The table lists work function and density of states near the Fermi level for 10 films with (111) faces, calculated with r2SCAN in GPAW 26.7.0. The geometries of the crystals come from an earlier relaxation with PBE.

```
crystal        crystal structure                     film  work function (eV)  DOS within 0.2 eV of the Fermi level (states/eV per atom)
Ir(111)                      fcc                   11.2 Å                5.55                                                       1.10
Pd(111)                      fcc                   13.7 Å                5.24                                                       2.15
Cu(111)                      fcc                   16.8 Å                4.79                                                       0.31
GaAuGe(111)                    –   7 Å, Ge at the surface                4.63                                                       0.45
Be2B(111)                      –  11 Å, Be at the surface                4.50                                                       0.29
Ag(111)                      fcc                   21.5 Å                4.37                                                       0.28
Ga2Au(111)          antifluorite                   14.3 Å                4.35                                                       0.38
W(111)                       bcc                    7.4 Å                4.31                                                       0.94
Zr9AlTl2(111)                  –   8 Å, Tl at the surface                4.14                                                       1.58
Zr3Al(111)                     –   8 Å, Al at the surface                4.06                                                       1.69
```

Among these crystals, Ir(111) has the largest work function, 5.55 eV, and Zr3Al(111) has the smallest, 4.06 eV. No clear connection between work function and density of states near the Fermi level can be seen among these crystals.